For 11 films that contain platinum, the table gives the density of states near the Fermi level and maximum atomic spin moment as calculated with PBE in the unnamed plane-wave code.

```
crystal          crystal structure                    film  DOS within 0.2 eV of the Fermi level (states/eV per atom)  max. spin moment of an atom (μB)
MnPtTe2(10-10)               P-3m1                  14.8 Å                                                       0.50                               4.2
Fe5Ni4Pt(110)                 Pmmm                   6.3 Å                                                       0.87                               2.9
Fe2PdPt(110)                  Pmmm                   8.8 Å                                                       0.92                               3.1
Fe2NiPt(010)                  C2/m                   8.0 Å                                                       0.96                               3.0
FePt(10-10)                   R-3m                   6.3 Å                                                       0.97                               3.1
NiCu3Pt2(10-10)              P-3m1                   4.7 Å                                                       1.03                               0.5
Fe2Ni9Pt(0001)               P-3m1                   6.2 Å                                                       1.25                               3.1
Co2PdPt(110)                  Pmmm                   4.4 Å                                                       1.33                               2.0
Ni2PdPt(100)                     –  9 Å, Pd at the surface                                                       1.52                               0.9
Ni3Pt2(001)                   C2/m                  12.6 Å                                                       1.52                               0.8
NiPt(100)                     C2/m                   8.7 Å                                                       1.63                               0.9
```

Of all entries, NiPt(100) shows the highest density of states near the Fermi level (1.63 states/eV per atom), while MnPtTe2(10-10) shows the lowest density of states near the Fermi level (0.50 states/eV per atom). The maximum atomic spin moment and the density of states near the Fermi level mostly move in opposite directions in this table. FePt(10-10) and Fe5Ni4Pt(110) break the tendency. The maximum atomic spin moment is larger for FePt(10-10) (3.1 μB, against 2.9 μB), while the density of states near the Fermi level is higher for FePt(10-10) (0.97 states/eV per atom, against 0.87 states/eV per atom). On average, the density of states near the Fermi level is 1.25 states/eV per atom for the 7 crystals that contain nickel and 0.93 states/eV per atom for the others.